For 9 films that contain platinum, the net spin moment per atom, mean nearest-neighbour distance and work function were calculated with PBEsol. The calculations were performed with VASP, and the results are collected in the table.

```
crystal         crystal structure                     film  net moment per atom (μB)  mean nearest-neighbour distance (Å)  work function (eV)
Al3CoNiPt(010)               Amm2                    8.2 Å                       0.0                               2.4596                 4.9
VPtSi(110)           half-Heusler                    4.1 Å                       0.3                               2.3908                 4.6
Ni3Pd2Pt(100)                   –  13 Å, Pt at the surface                       0.5                               2.5160                 5.5
AlCo2Pt(110)                    –   8 Å, Pt at the surface                       0.6                               2.4537                 5.3
NiPt(11-20)                  R-3m                    4.0 Å                       0.7                               2.4821                 5.0
CoNi2Pt3(110)              P4/mmm                    3.8 Å                       0.8                               2.4956                 5.5
Co4Pt2Rh3(001)                  –  12 Å, Pt at the surface                       0.9                               2.5201                 5.4
CoPt(001)                    P2/m                    6.5 Å                       1.1                               2.5462                 5.4
MnAlPt(11-20)            P6_3/mmc                    6.4 Å                       1.2                               2.5303                 4.8
```

Of the crystals listed, MnAlPt(11-20) has the largest net spin moment per atom (1.2 μB) and Al3CoNiPt(010) the smallest net spin moment per atom (0.0 μB). Where the net spin moment per atom is larger, the mean nearest-neighbour distance is mostly larger too. An exception to this trend is NiPt(11-20): its net spin moment per atom is larger than that of Ni3Pd2Pt(100) (0.7 μB vs 0.5 μB), yet its mean nearest-neighbour distance is smaller (2.4821 Å vs 2.5160 Å).